# Bulk modulus, Poisson's ratio, Debye temperature and volume per atom of crystals of three elements

The table lists the bulk modulus, Poisson's ratio, Debye temperature and volume per atom of 11 crystals of three elements, calculated with PBEsol in VASP.

```
crystal,structure,bulk modulus (GPa),Poisson's ratio,elastic Debye temperature (K),volume per atom (Å³)
Rb2TeBr6,Fm-3m,13,0.283,127.3,34.16
Al4Bi3As,P-4m2,48,0.283,222.3,29.49
TlCu2S2,I4/mmm,51,0.316,218.2,18.29
Hg5Se4S,R3m,53,0.374,148.9,28.30
MgHg4S5,I-4m2,59,0.376,179.4,24.87
CaSeO4,I4_1/a,85,0.293,453.6,12.34
CePdSn,half-Heusler,95,0.336,235.9,24.21
TiNbB,P3m1,146,0.302,460.1,14.03
Ni2RuSi6,P-3m1,162,0.352,447.8,13.60
Si7PbC8,F-43m,201,0.195,845.0,11.17
AlCo2Pt,Pmmm,212,0.321,395.6,12.25
```

Of the crystals listed, AlCo2Pt has the highest bulk modulus, at 212 GPa, and Rb2TeBr6 the lowest, at 13 GPa. Where the bulk modulus is higher, the volume per atom is usually smaller. Compared with TlCu2S2, MgHg4S5 has the higher bulk modulus (59 GPa against 51 GPa) and still the larger volume per atom (24.87 Å³ against 18.29 Å³).